The table lists 16 crystals of space group P3m1. For each crystal it gives the minimum optical phonon frequency and density. All values were calculated with PET-OMAD-S+D3(BJ) in UPET.

\begin{tabular}{lrr}
\hline
crystal & min. optical phonon at Γ (cm⁻¹) & density (g/cm³) \\
\hline
InAlSb2 & 34.98 & 5.227 \\
Zn3CdO4 & 41.87 & 6.167 \\
Ga2InAs3 & 37.45 & 5.573 \\
BaAlSiH & 152.93 & 4.120 \\
Mo2SeS3 & 37.89 & 6.028 \\
MgZn5Te3Se3 & 10.77 & 5.378 \\
Al2PN & 82.51 & 2.820 \\
Zn2PCl & 45.38 & 3.933 \\
YGa5N6 & -31.55 & 5.946 \\
Al4TeSe2S & -27.46 & 3.702 \\
Zn2IN & 74.52 & 6.103 \\
Na2Al2Se3S & -63.51 & 3.273 \\
Al2SbP & 62.38 & 3.614 \\
Bi2TeSe & 23.58 & 8.805 \\
ScGaSb2 & -25.30 & 4.925 \\
Mg2HgTe2Se & 18.47 & 5.360 \\
\hline
\end{tabular}

Of all crystals here, Bi2TeSe has the highest density. Its value is 8.805 g/cm³. The lowest density is that of Al2PN, at 2.820 g/cm³. The density does not follow the minimum optical phonon frequency in any clear way here.

The table lists imaginary phonon frequencies as negative numbers. Any imaginary frequency means the structure is unstable as given.